The rows hold 9 crystals of space group I4_1/amd. Their density and volume per atom are calculated values, obtained with CHGNet 0.3.0 in the chgnet package.

| crystal | density (g/cm³) | volume per atom (Å³) |
|---|---|---|
| HfSiO4 | 6.8 | 10.99 |
| VO2 | 4.0 | 11.44 |
| Mo2N | 9.3 | 12.20 |
| Cu4O3 | 5.8 | 12.30 |
| Fe2AsO5 | 4.3 | 12.79 |
| TiAl | 3.8 | 16.50 |
| Cu2OF2 | 3.6 | 16.63 |
| CeO2 | 5.2 | 18.19 |
| CaSi2 | 2.6 | 20.82 |

Where the volume per atom is larger, the density is mostly lower. Cu4O3 breaks the tendency. With 12.30 Å³, its volume per atom is larger than the 11.44 Å³ of VO2. Its density of 5.8 g/cm³ is higher than the 4.0 g/cm³ of VO2. Cu4O3 is denser than VO2, although its volume per atom is larger. The reason is atomic mass: 43.17 u on average, against 27.65 u. Density is mean atomic mass over volume per atom, so this explains it fully. CeO2 and TiAl likewise go against the tendency. With 18.19 Å³, CeO2 has the larger volume per atom of the two. TiAl has 16.50 Å³. Yet the density of CeO2, 5.2 g/cm³, is higher than that of TiAl, 3.8 g/cm³. Why is CeO2 the denser one? Its atoms are heavier on average, 57.37 u against 37.42 u for TiAl. That outweighs the larger volume per atom of CeO2, since density is mass over volume. The volume per atom of Mo2N is 12.20 Å³, that of Cu4O3 is 12.30 Å³, nearly the same. The density is 9.3 g/cm³ for Mo2N but 5.8 g/cm³ for Cu4O3. The volume per atom of CaSi2 is the largest here, at 20.82 Å³. That of HfSiO4 is the smallest, at 10.99 Å³.